## Crystals that contain lithium: volume per atom, effective electron mass, band gap and density

The table below holds calculated values of volume per atom, effective electron mass, band gap and density for 10 crystals that contain lithium. All of them come from PBE runs in VASP 6.6.1.

```
crystal           structure  volume per atom (Å³)  electron mass (mₑ)  band gap (eV)  density (g/cm³)
Li2CO3               P6_3/m                  9.30                1.25          4.982             2.20
LiGaF4                 R-3m                 10.55                0.59          4.327             4.01
Li2ZnO2              P2_1/c                 10.73                0.49          2.323             3.44
Li4Zr2SiGeO10         P-4m2                 11.61                1.07          4.375             3.74
Na4LiF5              I4/mmm                 12.18                0.63          6.101             2.64
LiYO2                P2_1/c                 13.18                0.48          4.200             4.03
Li2Se          antifluorite                 18.04                0.38          2.973             2.85
Li2PdS2                Immm                 18.48                0.39          0.595             3.31
LiAuCl2                R-3m                 20.00                0.36          0.866             5.70
Li3Bi              P6_3/mmc                 21.13                0.28          0.418             4.52
```

Crystals with a larger effective electron mass mostly have a larger band gap as well. Li2CO3 breaks the pattern relative to Na4LiF5. Its effective electron mass is larger (1.25 mₑ against 0.63 mₑ), and still its band gap is smaller (4.982 eV against 6.101 eV). Of all entries, Na4LiF5 reaches the largest band gap (6.101 eV), while Li3Bi stays at the smallest (0.418 eV).